# Calculated maximum atomic spin moment and band gap on the k-point mesh for crystals that contain fluorine

Using VASP with PBE+U, the maximum atomic spin moment and band gap on the k-point mesh were calculated for 8 crystals that contain fluorine, and the results are collected in the table below. Zero stands for any gap under 0.1 eV. The column with the mean atomic mass follows from the formula alone and is not a calculated result.

```
crystal,mean atomic mass (u),max. spin moment of an atom (μB),gap on the k-point mesh (eV)
NaTiNi2F10 (Fdd2),27.0,1.63,0.0
Ba3SrNi4F16 (Cm),43.3,1.84,5.0
NaVZnF6 (P4_2nm),28.1,1.90,2.6
Li6V2CrF18 (C2/m),19.9,2.00,0.9
Li3Cr2CuF12 (P-3),23.1,2.73,0.2
Cr4Cd3O6F6 (I-43m),39.7,3.06,2.1
LiFeHgF6 (P-31c),41.9,4.42,2.9
Na2VMnF7 (Imma),25.9,4.67,1.9
```

- Ba3SrNi4F16 has the largest band gap on the k-point mesh in the table (5.0 eV), while the smallest band gap on the k-point mesh belongs to NaTiNi2F10 (0.0 eV).
- The band gap on the k-point mesh and the mean atomic mass seem to follow each other: in most cases, a crystal with a larger band gap on the k-point mesh also has a higher mean atomic mass.
- Li6V2CrF18 departs from this tendency: its band gap on the k-point mesh is larger than that of NaTiNi2F10 (0.9 eV against 0.0 eV), yet its mean atomic mass is lower (19.9 u against 27.0 u).